Here we collect 12 crystals of space group I-42d that contain nitrogen together with their maximum zone-centre phonon frequency without LO shift, minimum direct gap and minimum optical phonon frequency. Every value was calculated with PBEsol, using Quantum ESPRESSO 7.5.

```
crystal	max. phonon at Γ, no LO shift (cm⁻¹)	minimum direct gap (eV)	min. optical phonon at Γ (cm⁻¹)
MgSnN2	644.48	1.1	162
MgGeN2	736.59	2.6	249
TiZnN2	759.12	2.5	152
CaGeN2	759.92	2.8	146
BeGeN2	761.73	3.2	256
InBN2	822.39	1.9	180
MgSiN2	867.95	3.6	290
BeSiN2	884.61	3.4	433
CaSiN2	898.58	4.2	157
AgPN2	1063.87	2.7	95
CdCN2	2096.29	2.9	29
ZnCN2	2128.25	3.9	45
```

On the whole, the maximum zone-centre phonon frequency without LO shift is higher where the minimum direct gap is larger, although this is a tendency and not a strict rule. BeGeN2 and AgPN2 go against the tendency. Although the minimum direct gap of BeGeN2 is larger (3.2 eV versus 2.7 eV), its maximum zone-centre phonon frequency without LO shift is lower than that of AgPN2 (761.73 cm⁻¹ versus 1063.87 cm⁻¹). The minimum direct gap ranges from 1.1 eV for MgSnN2 up to 4.2 eV for CaSiN2. Splitting the table in two, we find a mean minimum direct gap of 3.7 eV for the 3 crystals that contain silicon and of 2.6 eV for the rest.